The table lists the Poisson's ratio and Young's modulus of 10 crystals that contain oxygen, as calculated with SevenNet-0 in SevenNet 0.13.0.

```
crystal	Poisson's ratio	Young's modulus (GPa)
CaGeO3 (cubic perovskite)	0.234	272
CaNbO3 (cubic perovskite)	0.357	153
MgCo2O3 (Imm2)	0.381	77
SrMgO4 (P2_1/c)	0.361	61
BaGeO3 (cubic perovskite)	0.236	229
NaCaO2 (P4/mmm)	0.297	87
Al5In3O12 (P1)	0.288	224
La3LuO6 (R-3)	0.343	111
LaGa2Ag3O6 (C2/m)	0.364	91
ZrO2 (P4_2/mnm)	0.312	204
```

In general, the Young's modulus is lower where the Poisson's ratio is higher. One exception is given by CaNbO3 and NaCaO2, with values of Poisson's ratio of 0.357 and 0.297 and values of Young's modulus of 153 GPa and 87 GPa. Here the crystal with the higher Poisson's ratio, CaNbO3, has the higher Young's modulus. At the top of the range in Young's modulus stands CaGeO3 with 272 GPa. At the bottom stands SrMgO4 with 61 GPa. Although the Poisson's ratio is almost equal for CaNbO3 (0.357) and SrMgO4 (0.361), the Young's modulus differs clearly, at 153 GPa against 61 GPa.